The table lists 8 crystals of space group C2/m that contain silver with their formation energy, Poisson's ratio, transverse speed of sound and mean nearest-neighbour distance. Every value comes from my PET-OMat-S calculations in UPET 0.3.1.

| crystal | formation energy (eV/atom) | Poisson's ratio | transverse speed of sound (km/s) | mean nearest-neighbour distance (Å) |
|---|---|---|---|---|
| Ag3W5 | 0.6382 | 0.4072 | 1.614 | 2.649 |
| CoAgAu2 | 0.2072 | 0.4010 | 1.337 | 2.732 |
| Ni3Ag2Sn2 | 0.0387 | 0.3995 | 1.478 | 2.582 |
| Ag2GePbS4 | -0.1580 | 0.3743 | 1.689 | 2.669 |
| Al2NiAg | -0.1987 | 0.3529 | 2.357 | 2.557 |
| Ni2AgAu | 0.2054 | 0.3489 | 1.998 | 2.680 |
| Na2In3AgS6 | -0.7057 | 0.3033 | 2.226 | 2.701 |
| Ta4Co7Ag | -0.0518 | 0.2910 | 2.756 | 2.495 |

Ag3W5 comes out on top in formation energy at 0.6382 eV/atom, while Na2In3AgS6 sits at the bottom with -0.7057 eV/atom. I see a general trend: a higher Poisson's ratio usually comes with a higher formation energy. I'd point out Ag2GePbS4 and Ni2AgAu as a counterexample. Ag2GePbS4 has a Poisson's ratio of 0.3743 and Ni2AgAu one of 0.3489, while their formation energies are -0.1580 eV/atom and 0.2054 eV/atom, so the formation energy of Ag2GePbS4 is lower.